This table holds 12 crystals of space group C222. Its columns give the lattice parameter c, formation energy, volume per atom and density of states near the Fermi level. All values came from HSE06 calculations in the unnamed plane-wave code.

| crystal | c (Å) | formation energy (eV/atom) | volume per atom (Å³) | DOS within 0.2 eV of the Fermi level (states/eV per atom) |
|---|---|---|---|---|
| NbV2Si6 | 6.38 | -0.539 | 13.1 | 0.3 |
| V2Zn5Pt | 5.79 | -0.221 | 14.8 | 0.3 |
| Ti2VGe6 | 6.67 | -0.344 | 15.1 | 0.3 |
| V2Zn5Al | 5.40 | -0.111 | 15.1 | 0.3 |
| Ti2NbGe6 | 6.76 | -0.429 | 15.7 | 0.3 |
| Ti2TaGe6 | 6.76 | -0.392 | 15.7 | 0.3 |
| Ti2VSi4Ge2 | 6.51 | -0.466 | 13.9 | 0.3 |
| Ti2NbSi4Ge2 | 6.61 | -0.523 | 14.6 | 0.2 |
| Ti2TaSi4Ge2 | 6.61 | -0.493 | 14.6 | 0.2 |
| Ti2MoSi4Ge2 | 6.52 | -0.477 | 14.2 | 0.2 |
| NbMo2Si6 | 6.51 | -0.536 | 13.6 | 0.2 |
| NbW2Si6 | 6.52 | -0.408 | 13.6 | 0.2 |

We saw a tendency in the table. Where the volume per atom was larger, the formation energy was mostly higher too. Compare Ti2NbSi4Ge2 with NbW2Si6. The volume per atom of Ti2NbSi4Ge2 was 14.6 Å³, that of NbW2Si6 was 13.6 Å³. The formation energy came to -0.523 eV/atom and -0.408 eV/atom. So the formation energy of Ti2NbSi4Ge2 was lower, against the tendency. Likewise, Ti2NbGe6 did not follow the pattern when set against V2Zn5Pt. Its volume per atom was larger: 15.7 Å³ compared with 14.8 Å³. Its formation energy was nevertheless lower: -0.429 eV/atom compared with -0.221 eV/atom. The highest formation energy belonged to V2Zn5Al. It came to -0.111 eV/atom. The lowest belonged to NbV2Si6, at -0.539 eV/atom. Among the crystals that contain silicon, 7 in all, the formation energy averaged -0.492 eV/atom. The remaining crystals averaged -0.299 eV/atom. Consider Ti2VSi4Ge2 -0.466 eV/atom, Ti2NbSi4Ge2 -0.523 eV/atom, Ti2TaSi4Ge2 -0.493 eV/atom. Only one element changed, moving down a group. The formation energy rose at some steps and fell at others.